Elastic constant C11, longitudinal speed of sound, Poisson's ratio and elastic constant C12 in crystals of three elements, computed values

Below are elastic constant C11, longitudinal speed of sound, Poisson's ratio and elastic constant C12 for 19 crystals of three elements. All numbers come from PET-MAD-S 1.6 calculations run in UPET.

| crystal | structure | C11 (GPa) | longitudinal speed of sound (km/s) | Poisson's ratio | C12 (GPa) |
|---|---|---|---|---|---|
| CuAuSn | R-3m | 132.6 | 3.254 | 0.407 | 76.85 |
| TaVSi | P3m1 | 212.5 | 4.801 | 0.403 | 125.30 |
| ScAlP2 | P3m1 | 103.3 | 6.318 | 0.390 | 52.27 |
| In2SbN | P-4m2 | 90.1 | 3.892 | 0.377 | 63.85 |
| LaCdHg2 | Heusler | 84.7 | 2.849 | 0.371 | 54.36 |
| TiVC | R3m | 332.2 | 6.721 | 0.362 | 86.41 |
| ZnHgSe2 | P6_3mc | 75.0 | 3.400 | 0.334 | 39.69 |
| GeSn2Pb | P-4m2 | 71.2 | 3.254 | 0.314 | 24.39 |
| KSn2As2 | R-3m | 68.5 | 3.474 | 0.287 | 32.43 |
| TiAlN2 | P-4m2 | 338.9 | 9.266 | 0.286 | 89.81 |
| PdSnH6 | R-3 | 54.8 | 3.520 | 0.263 | 3.10 |
| Li8SnO6 | P6_3cm | 130.6 | 6.636 | 0.261 | 56.99 |
| KHBr2 | I4/mcm | 28.9 | 2.849 | 0.255 | 13.10 |
| MgGeN2 | P3m1 | 261.9 | 7.566 | 0.246 | 90.48 |
| KLaTe2 | R-3m | 49.8 | 3.151 | 0.237 | 13.39 |
| Ta3Al3C5 | P6_3/mmc | 412.8 | 6.534 | 0.222 | 155.16 |
| Sc2InN3 | P4/mmm | 393.6 | 7.989 | 0.216 | 70.73 |
| Lu4As3P | Pm-3m | 211.3 | 4.532 | 0.189 | 28.47 |
| Ta2VN3 | P-6m2 | 593.7 | 7.016 | 0.188 | 154.04 |

Between KHBr2 (28.9 GPa) and Ta2VN3 (593.7 GPa) lies the whole spread of elastic constant C11 in this table. In general, elastic constant C11 and elastic constant C12 go up together here, with a few departures. Compare Sc2InN3 with TaVSi. The elastic constant C11 of Sc2InN3 is 393.6 GPa, that of TaVSi 212.5 GPa, and yet the elastic constant C12 of Sc2InN3 (70.73 GPa) is lower than that of TaVSi (125.30 GPa). Compare Lu4As3P with In2SbN as well. The elastic constant C11 of Lu4As3P is higher (211.3 GPa vs 90.1 GPa), while the elastic constant C12 of Lu4As3P is lower (28.47 GPa vs 63.85 GPa). The elastic constant C11 hardly separates TaVSi (212.5 GPa) from Lu4As3P (211.3 GPa), yet the elastic constant C12 does: 125.30 GPa against 28.47 GPa.